Data on crystals of four elements: density, longitudinal speed of sound, transverse speed of sound and elastic constant C13

The table below lists the density, longitudinal speed of sound, transverse speed of sound and elastic constant C13 of 16 crystals of four elements, all calculated with PET-MAD-S 1.6 in UPET 0.3.1.

```
crystal      structure  density (g/cm³)  longitudinal speed of sound (km/s)  transverse speed of sound (km/s)  C13 (GPa)
NbSi3Ge2C2        P3m1              4.4                                 6.4                              3.19      87.76
Cu2HgPbS4        I-42m              6.2                                 3.9                              1.83      57.48
Mg2Cd4Se3S3       P3m1              4.4                                 4.2                              1.94      38.35
Zn2AlAgSe4       I-42m              5.1                                 4.2                              2.11      48.69
Y3AlCdS7          P6_3              4.1                                 5.0                              2.90      40.49
ZrVCN           P4/mmm              6.3                                 8.5                              4.86     114.11
MgAl2AgAu2       P-3m1              9.5                                 3.8                              1.85      65.97
NbWSiC            P3m1             10.0                                 6.5                              3.74     174.05
Ga3SbPN           P3m1              5.3                                 4.7                              2.41      48.96
AlBSbP            P3m1              4.1                                 6.3                              3.71      29.66
Al2GaIn2N5         R3m              5.6                                 7.1                              3.87      89.08
RbSr2AsI2        P-6m2              4.1                                 2.9                              1.54      13.87
Ti3TaAl2N2        P3m1              6.3                                 6.9                              4.27      93.74
Ti2W3CN4          P3m1             11.8                                 6.6                              3.92     133.57
NaSbTeSe           R3m              5.0                                 3.3                              1.85      19.52
Al2GaBiAs2       I-4m2              5.2                                 4.5                              2.57      41.98
```

The elastic constant C13 is highest for NbWSiC, at 174.05 GPa, and lowest for RbSr2AsI2, at 13.87 GPa. The elastic constant C13 and the density tend to rise together: where the elastic constant C13 is higher, the density is mostly higher too. NbSi3Ge2C2 and Al2GaBiAs2 go against this: NbSi3Ge2C2 has the higher elastic constant C13 of the two (87.76 GPa against 41.98 GPa), yet its density is lower (4.4 g/cm³ against 5.2 g/cm³). For the 4 crystals that contain carbon, the mean elastic constant C13 comes to 127.37 GPa, and for the others to 48.98 GPa.